Below are the work function and density of states near the Fermi level of 10 films that contain copper. They were calculated, not measured. The method was WC, and the program was SIESTA. Each crystal structure was first relaxed with PBE. The present values were calculated afterwards.

| crystal | crystal structure | film | work function (eV) | DOS within 0.2 eV of the Fermi level (states/eV per atom) |
|---|---|---|---|---|
| AlCu(100) | C2/m | 6.0 Å | 4.1 | 0.35 |
| Al5Ni3Cu2(110) | P4/mmm | 6.2 Å | 4.6 | 0.47 |
| Cu3Sn(0001) | P6_3/mmc | 4.3 Å | 4.5 | 0.48 |
| Al4CuRu(100) | P4/nmm | 6.2 Å | 4.2 | 0.50 |
| CuSeS(100) | Pca2_1 | 12.0 Å | 5.3 | 0.56 |
| ScInCu2(110) | Heusler | 6.8 Å | 4.0 | 0.66 |
| SrCuO2(001) | Cmcm | 6.0 Å | 3.2 | 0.73 |
| Ti3CuSi2(100) | – | 10 Å, Cu at the surface | 2.5 | 0.79 |
| TaCu(11-20) | R-3m | 5.6 Å | 3.4 | 0.92 |
| CuPt3(110) | Pmmm | 6.8 Å | 5.8 | 1.61 |

Sorting the crystals by density of states near the Fermi level does not put them in any clear order of work function. No crystal in the table exceeds the density of states near the Fermi level of CuPt3(110), which is 1.61 states/eV per atom. None falls below that of AlCu(100), which is 0.35 states/eV per atom.